**Computed effective electron mass and mean nearest-neighbour distance for a set of crystals that contain tantalum**

The table contains 9 crystals that contain tantalum. For each crystal it shows the effective electron mass and mean nearest-neighbour distance, calculated with WC in SIESTA.

```json
[
  {"crystal": "TaTlF8", "structure": "Amm2", "electron mass (mₑ)": 0.426, "mean nearest-neighbour distance (Å)": 2.00},
  {"crystal": "TaNb3N4", "structure": "Pmm2", "electron mass (mₑ)": 0.463, "mean nearest-neighbour distance (Å)": 2.21},
  {"crystal": "Sr2LaTaO6", "structure": "Pmm2", "electron mass (mₑ)": 0.497, "mean nearest-neighbour distance (Å)": 2.10},
  {"crystal": "TaNbAg2O6", "structure": "R3", "electron mass (mₑ)": 0.549, "mean nearest-neighbour distance (Å)": 2.03},
  {"crystal": "Li2TaNbO6", "structure": "R-3", "electron mass (mₑ)": 0.590, "mean nearest-neighbour distance (Å)": 1.99},
  {"crystal": "LaTaO4", "structure": "Cmmm", "electron mass (mₑ)": 0.761, "mean nearest-neighbour distance (Å)": 2.05},
  {"crystal": "TaPO5", "structure": "C2/c", "electron mass (mₑ)": 0.811, "mean nearest-neighbour distance (Å)": 1.66},
  {"crystal": "TaAlO4", "structure": "Cmmm", "electron mass (mₑ)": 0.834, "mean nearest-neighbour distance (Å)": 1.94},
  {"crystal": "LiTaNbAgO6", "structure": "R3", "electron mass (mₑ)": 1.329, "mean nearest-neighbour distance (Å)": 1.99}
]
```

When the crystals are compared by effective electron mass, those with a larger effective electron mass mostly have a smaller mean nearest-neighbour distance. Compare Sr2LaTaO6 and TaTlF8. Sr2LaTaO6 has the larger effective electron mass, 0.497 mₑ against 0.426 mₑ. Its mean nearest-neighbour distance, however, is larger: 2.10 Å against 2.00 Å. The tendency also fails for LiTaNbAgO6 and TaPO5. LiTaNbAgO6 has the larger effective electron mass of the two (1.329 mₑ and 0.811 mₑ), yet the mean nearest-neighbour distance of LiTaNbAgO6, 1.99 Å, is larger than the 1.66 Å of TaPO5.